The table lists the band gap and volume per atom of 6 crystals of space group Pm that contain nitrogen, as calculated at the r2SCAN+D3(BJ) level with VASP. The column for the mean atomic mass is given by the formula and does not depend on the calculations.

| crystal | mean atomic mass (u) | band gap (eV) | volume per atom (Å³) |
|---|---|---|---|
| Ga2In2AsN3 | 60.75 | 0.0 | 17.724 |
| Au2C2SN2O | 61.75 | 1.9 | 17.434 |
| Ag2C2SN2O | 39.48 | 2.3 | 16.356 |
| Li2C2SN2O | 14.25 | 4.5 | 14.488 |
| AlInB6P4N4 | 24.16 | 0.2 | 13.274 |
| Ga3AlN4 | 36.52 | 2.9 | 11.079 |

The extremes of the volume per atom are given by Ga2In2AsN3 with 17.724 Å³ at the upper end and by Ga3AlN4 with 11.079 Å³ at the lower end. Where the volume per atom is larger, the mean atomic mass is mostly higher too. Not every pair fits. For Li2C2SN2O the volume per atom is 14.488 Å³ and the mean atomic mass is 14.25 u. For Ga3AlN4 they are 11.079 Å³ and 36.52 u. The mean atomic mass of Li2C2SN2O is lower, although its volume per atom is larger.